## Mean nearest-neighbour distance, density of states near the Fermi level, layer spacing and work function for a set of sheets that contain niobium

In this example we computed the mean nearest-neighbour distance, density of states near the Fermi level, layer spacing and work function of 9 sheets that contain niobium. Every calculation used r2SCAN+D3(BJ) and was run in VASP 6.6.1.

```
crystal	form	mean nearest-neighbour distance (Å)	DOS within 0.2 eV of the Fermi level (states/eV per atom)	layer spacing (Å)	work function (eV)
NbWTe4	2 layers	2.7334	0.5	6.93	5.1
TiNbSe	2 layers	2.6509	0.6	9.77	4.4
NbSe2	2 layers	2.5972	0.9	6.32	5.7
NbWSe4	2 layers	2.5425	0.5	6.46	5.5
NbS2	3 layers	2.4708	0.9	6.08	6.3
NbW3Se4S4	2 layers	2.4510	0.3	6.30	5.7
NbWS4	2 layers	2.4174	0.4	6.12	6.1
TaNbPdS6	2 layers	2.3988	0.1	5.86	5.7
Nb2PdS6	2 layers	2.3986	0.1	5.84	5.7
```

Looking down the mean nearest-neighbour distance column, we found the largest value for NbWTe4 (2.7334 Å) and the smallest for Nb2PdS6 (2.3986 Å). Next we compared the mean nearest-neighbour distance with the layer spacing. Crystals with a larger mean nearest-neighbour distance mostly had a larger layer spacing as well, though not in every case. The trend breaks for NbWTe4 and TiNbSe. Although the mean nearest-neighbour distance of NbWTe4 is larger (2.7334 Å, compared with 2.6509 Å for TiNbSe), the layer spacing of NbWTe4 is smaller (6.93 Å, compared with 9.77 Å).